# Table of maximum gap near the Fermi level and maximum atomic spin moment: point defects in crystals that contain chlorine

Calculated with LDA in VASP, the maximum gap near the Fermi level and maximum atomic spin moment of 7 point defects in crystals that contain chlorine are listed here. All calculations use structures relaxed with PBE.

| crystal | crystal structure | defect | max. gap near the Fermi level (eV) | max. spin moment of an atom (μB) |
|---|---|---|---|---|
| AlCl3 | – | Cd-doped, sheet, cell of 32 atoms | 4.6 | 0.1 |
| CsRbCl2O6 | R3m | Se-doped, cell of 30 atoms | 4.1 | 0.2 |
| Li3BrCl2 | P3m1 | S-doped, cell of 48 atoms | 3.9 | 0.4 |
| LiCl | wurtzite | Te-doped, cell of 48 atoms | 3.5 | 0.4 |
| NaScCl4 | Pbcn | Se-doped, cell of 24 atoms | 2.1 | 0.5 |
| LuBi2ClO4 | P4/mmm | 25% Ti | 1.8 | 0.7 |
| Cs2PtCl6 | Fm-3m | Te-doped, cell of 36 atoms | 0.6 | 0.4 |

Maximum gap near the Fermi level and maximum atomic spin moment tend to move in opposite directions in this table. An exception is Se-doped NaScCl4. Its maximum gap near the Fermi level, 2.1 eV, is larger than that of Te-doped Cs2PtCl6, 0.6 eV, but its maximum atomic spin moment, 0.5 μB, is larger than the 0.4 μB of Te-doped Cs2PtCl6. LuBi2ClO4 with 25% Ti has the largest maximum atomic spin moment in the table, 0.7 μB. The smallest belongs to Cd-doped AlCl3, with 0.1 μB.